This table holds the ionisation energy and energy above the bulk of 16 sheets that contain tellurium. The numbers come from LDA calculations run in SIESTA.

\begin{tabular}{lrrr}
\hline
crystal & form & ionisation energy (eV) & energy above the bulk (J/m²) \\
\hline
W2TeS3 & 2 layers & 4.4 & 0.32 \\
GaGeTe & 2 layers & 4.7 & 0.20 \\
MnBi2Te4 & 2 layers & 4.8 & 0.33 \\
WTe2 & 3 layers & 4.8 & 0.36 \\
GaTe & 2 layers & 4.9 & 0.19 \\
GeSnBi4Te8 & 2 layers & 5.1 & 0.34 \\
MoTe4Br & 2 layers & 5.1 & 0.26 \\
MoTe2 & single layer & 5.1 & 0.33 \\
In2Te5 & 2 layers & 5.1 & 0.29 \\
Bi2Te3 & 3 layers & 5.1 & 0.39 \\
Sb4Te5Se & single layer & 5.1 & 0.35 \\
Sc2Te3 & 3 layers & 5.3 & 0.27 \\
PbBi2Te4 & single layer & 5.5 & 0.38 \\
InTe & single layer & 5.5 & 0.23 \\
In4Te2SeS & single layer & 5.9 & 0.20 \\
BiSbTeSe2 & single layer & 5.9 & 0.42 \\
\hline
\end{tabular}

GaTe has the lowest energy above the bulk of all entries. BiSbTeSe2 has the highest energy above the bulk. Plot ionisation energy against energy above the bulk for these crystals. The points show no clear pattern. Of the crystals listed, 5 contain bismuth. Their energy above the bulk averages 0.37 J/m², against 0.27 J/m² for the others.